## Table of longitudinal speed of sound, phonon-limited resistivity at 300 K and lattice parameter b for crystals of space group C222 that contain germanium

Below are the longitudinal speed of sound, phonon-limited resistivity at 300 K and lattice parameter b of 11 crystals of space group C222 that contain germanium. The calculations used PBEsol as implemented in the unnamed plane-wave code.

| crystal | longitudinal speed of sound (km/s) | resistivity from phonons at 300 K (μΩ cm) | b (Å) |
|---|---|---|---|
| Ti2VSi4Ge2 | 7.8 | 15.03 | 8.173 |
| Ti2MoSi4Ge2 | 7.6 | 17.73 | 8.219 |
| Ti2NbSi4Ge2 | 7.6 | 14.61 | 8.272 |
| Ti2TaSi4Ge2 | 7.0 | 13.91 | 8.267 |
| Ti2VGe6 | 6.2 | 20.61 | 8.390 |
| Ti2NbGe6 | 6.2 | 18.77 | 8.475 |
| Ti2TaGe6 | 5.8 | 17.70 | 8.468 |
| TaNb2Ge6 | 5.8 | 49.15 | 8.561 |
| TaV2Ge6 | 5.8 | 65.69 | 8.333 |
| Zr2TaGe6 | 5.6 | 18.44 | 8.751 |
| TaW2Ge6 | 5.3 | 60.80 | 8.386 |

There is a tendency for the longitudinal speed of sound to be lower when the phonon-limited resistivity at 300 K is higher. The tendency does not hold for Ti2VGe6 and Ti2TaGe6. Although Ti2VGe6 has a higher phonon-limited resistivity at 300 K (20.61 μΩ cm against 17.70 μΩ cm), its longitudinal speed of sound of 6.2 km/s is higher than the 5.8 km/s of Ti2TaGe6.

For the 7 entries that contain titanium, the mean phonon-limited resistivity at 300 K comes to 16.91 μΩ cm. The other entries average 48.52 μΩ cm. The phonon-limited resistivity at 300 K decreases at every step of the series Ti2VGe6 20.61 μΩ cm, Ti2NbGe6 18.77 μΩ cm, Ti2TaGe6 17.70 μΩ cm, where only one element changes down a group. The phonon-limited resistivity at 300 K hardly separates Ti2MoSi4Ge2 (17.73 μΩ cm) from Ti2TaGe6 (17.70 μΩ cm). Their longitudinal speeds of sound, 7.6 km/s and 5.8 km/s, are clearly apart.